**Sheets that contain tellurium compared by electron affinity, band gap and ionisation energy**

Each row of the table belongs to one of 13 sheets that contain tellurium and shows its electron affinity, band gap and ionisation energy, as GPAW calculates them with PBE0@PBE. The crystal structures come from an earlier relaxation with PBE+D3(BJ).

```
crystal	form	electron affinity (eV)	band gap (eV)	ionisation energy (eV)
TeI	2 layers	4.18	2.057	6.24
InTe	single layer	3.29	2.874	6.16
Bi4Te2Se3S	single layer	4.32	1.860	6.18
GaTeCl	2 layers	3.66	3.671	7.33
Bi2TeSe2	parallel, Se over Bi	4.26	1.875	6.14
Bi2Te3	3 layers	4.09	1.186	5.28
Bi2Te2Se	3 layers	4.37	1.013	5.38
Bi2Te2S	single layer	3.99	2.139	6.13
MoTeSe	4 layers	3.16	1.488	4.65
MoTeS	2 layers	3.41	2.070	5.48
GaTe	parallel, Te over Te	3.39	2.330	5.72
CdPbTe2	2 layers	4.13	1.906	6.04
As2Te3	single layer	3.66	1.675	5.33
```

As a rule, the band gap is larger where the ionisation energy is higher. The tendency does not hold for Bi4Te2Se3S and GaTe. Although Bi4Te2Se3S has a higher ionisation energy (6.18 eV against 5.72 eV), its band gap is smaller than that of GaTe (1.860 eV against 2.330 eV). Of all entries, GaTeCl has the largest band gap, at 3.671 eV, and Bi2Te2Se the smallest band gap, at 1.013 eV. Splitting the table, we find a mean band gap of 1.559 eV for the 4 crystals that contain selenium and of 2.212 eV for all others.